Table of minimum direct gap, effective electron mass and volume per atom for crystals of space group Amm2

We consider 10 crystals of space group Amm2. Their minimum direct gap, effective electron mass and volume per atom were calculated with VASP at the r2SCAN level and are listed below.

```
crystal      minimum direct gap (eV)  electron mass (mₑ)  volume per atom (Å³)
Al8As5P3                         1.8                0.32                 21.93
Al4Sb3As                         0.8                0.15                 27.81
YSc3In2N6                        1.3                0.42                 12.47
SrTi2PbO6                        2.9                0.77                 12.26
Al8Sb6AsP                        1.1                0.24                 27.37
SrCa3Zn2As4                      0.7                0.82                 29.18
LuHfAlO5                         4.1                0.56                 12.97
AlGaIn6S8                        1.1                0.41                 25.80
Sc3Al2InN6                       1.8                0.35                 12.46
Zr3HfO8                          4.8                0.87                 11.21
```

As the minimum direct gap increases, the volume per atom mostly decreases. Compare LuHfAlO5 with Sc3Al2InN6. The minimum direct gap is larger for LuHfAlO5 (4.1 eV, against 1.8 eV), while the volume per atom of LuHfAlO5 is larger (12.97 Å³, against 12.46 Å³). The minimum direct gap ranges from 0.7 eV for SrCa3Zn2As4 to 4.8 eV for Zr3HfO8.